Results for films with (11-20) faces that contain tin: band gap, density of states near the Fermi level and surface energy

The table lists band gap, density of states near the Fermi level and surface energy for 9 films with (11-20) faces that contain tin, calculated with PBEsol in Quantum ESPRESSO.

| crystal | crystal structure | film | band gap (eV) | DOS within 0.2 eV of the Fermi level (states/eV per atom) | surface energy (J/m²) |
|---|---|---|---|---|---|
| Ti2Sn(11-20) | P6_3/mmc | 4.7 Å | 0.000 | 1.3 | 1.468 |
| Nb2CoCuSn2(11-20) | P3m1 | 4.3 Å | 0.000 | 1.0 | 1.454 |
| CoCuSn2(11-20) | P-3m1 | 6.0 Å | 0.000 | 0.7 | 1.324 |
| CoAg2Sn2(11-20) | P-6m2 | 8.8 Å | 0.000 | 0.6 | 1.043 |
| CuPtSn2(11-20) | P-3m1 | 6.2 Å | 0.000 | 0.5 | 1.127 |
| PdPtSnSb(11-20) | P3m1 | 6.2 Å | 0.000 | 0.5 | 1.078 |
| SnGeSiC(11-20) | R3m | 5.6 Å | 0.000 | 0.4 | 1.248 |
| CdSnTe2(11-20) | R-3m | 6.5 Å | 0.000 | 0.3 | 0.452 |
| Li2CdGe2Sn(11-20) | R3m | 8.9 Å | 0.000 | 0.2 | 0.582 |

Ti2Sn(11-20) shows the highest surface energy here (1.468 J/m²), while CdSnTe2(11-20) shows the lowest (0.452 J/m²). A higher surface energy mostly goes with a higher density of states near the Fermi level. One case against the tendency is SnGeSiC(11-20) versus CoAg2Sn2(11-20): surface energy 1.248 J/m² against 1.043 J/m², but density of states near the Fermi level 0.4 states/eV per atom against 0.6 states/eV per atom, so the density of states near the Fermi level of SnGeSiC(11-20) is lower. For the 3 entries that contain copper, the mean surface energy comes to 1.302 J/m², compared with 0.979 J/m² for the rest.